## On the effective electron mass, effective hole mass and minimum direct gap of crystals that contain sulfur

In this table you will find 10 crystals that contain sulfur. I computed their effective electron mass, effective hole mass and minimum direct gap with TASK, running GPAW. Before these calculations, the structures had been relaxed with another method, namely PBEsol.

| crystal | structure | electron mass (mₑ) | hole mass (mₑ) | minimum direct gap (eV) |
|---|---|---|---|---|
| LiHS | Pmc2_1 | 0.569 | 1.159 | 4.9 |
| ZnCd2SeS2 | Imm2 | 0.195 | 0.403 | 2.6 |
| KInS2 | R-3m | 0.513 | 0.755 | 3.6 |
| BeHg2Te2S | Imm2 | 0.094 | 0.165 | 0.6 |
| MgHg2Te2S | Imm2 | 0.107 | 0.238 | 0.9 |
| Pb2SeS | P3m1 | 0.275 | 0.305 | 2.2 |
| MgCd2SeS2 | Imm2 | 0.250 | 0.545 | 3.2 |
| MgS | rock salt | 0.396 | 0.578 | 6.5 |
| Ga2AgAuS4 | P222_1 | 0.186 | 0.581 | 1.5 |
| MgZn2S3 | P3m1 | 0.260 | 0.554 | 4.1 |

If I compare two crystals from the table, the one with the larger minimum direct gap more often than not has the larger effective electron mass. Not every pair fits. For MgCd2SeS2 and Pb2SeS the minimum direct gap is 3.2 eV and 2.2 eV, the effective electron mass 0.250 mₑ and 0.275 mₑ, so MgCd2SeS2 has the smaller effective electron mass in spite of its larger minimum direct gap. I find the largest minimum direct gap for MgS, at 6.5 eV, and the smallest for BeHg2Te2S, at 0.6 eV.